### Volume per atom and maximum atomic spin moment in a set of crystals of four elements

The table below lists the volume per atom and maximum atomic spin moment of 12 crystals of four elements, and every value in it was calculated with PBE+D3(BJ) in the unnamed plane-wave code.

| crystal | volume per atom (Å³) | max. spin moment of an atom (μB) |
|---|---|---|
| Cr2SiGeTe6 (R3) | 26.5 | 2.96 |
| ZrHf2VS8 (P-3m1) | 20.4 | 1.07 |
| Hf2V2SeS7 (P3m1) | 19.3 | 1.05 |
| VAsSe2S2 (P3m1) | 19.3 | 0.69 |
| VPSe2S2 (P3m1) | 18.4 | 0.67 |
| ReMo3Se3S5 (P3m1) | 18.2 | 0.34 |
| TaReW2S8 (P-6m2) | 17.7 | 0.39 |
| ReMoSeS3 (P3m1) | 17.5 | 0.35 |
| VReMo2S8 (P-6m2) | 17.0 | 0.57 |
| CuC2S2N2 (P-1) | 17.0 | 0.44 |
| VReSeS3 (P3m1) | 16.9 | 0.42 |
| NaTiWO4 (P3m1) | 10.8 | 0.39 |

Of all the crystals listed, Cr2SiGeTe6 has the largest maximum atomic spin moment (2.96 μB) and ReMo3Se3S5 the smallest (0.34 μB). As a rule of thumb for this table, a larger volume per atom mostly comes with a larger maximum atomic spin moment, even if not every pair of crystals follows it. The comparison of ReMo3Se3S5 with VReSeS3 goes against the trend. Although ReMo3Se3S5 has the larger volume per atom of the two, 18.2 Å³ rather than 16.9 Å³, its maximum atomic spin moment is smaller: 0.34 μB against 0.42 μB.